The table lists the density and volume per atom of 8 crystals of four elements, calculated with PET-MAD-S 1.6+D3(BJ) in UPET 0.3.1. The mean atomic mass is not a calculated result. It follows directly from the formula.

```
crystal      structure  mean atomic mass (u)  density (g/cm³)  volume per atom (Å³)
LiGaSiO4          C2/m                    24            4.311                   9.3
Cd4Pb2TeS5        P3m1                    96            5.472                  29.1
BaZnBiF         P4/nmm                   108            7.285                  24.5
Ga2In2TeSe3         Pm                    92            5.375                  28.3
Be3CdSeS3         P3m1                    39            3.781                  17.3
Sc4AlGa3N8          Cm                    33            5.451                  10.1
ZrSn3Se7S           Cm                    86            5.558                  25.7
BiSbTe2Se         C2/m                   133            6.919                  31.9
```

Compared pair by pair, the crystal whose volume per atom is larger usually has the higher mean atomic mass too. Ga2In2TeSe3 and BaZnBiF run counter to this tendency. The volume per atom of Ga2In2TeSe3 (28.3 Å³) exceeds that of BaZnBiF (24.5 Å³), whereas the mean atomic mass of Ga2In2TeSe3 (92 u) is lower than that of BaZnBiF (108 u). BiSbTe2Se has the largest volume per atom in the table, 31.9 Å³, and LiGaSiO4 has the smallest volume per atom, 9.3 Å³.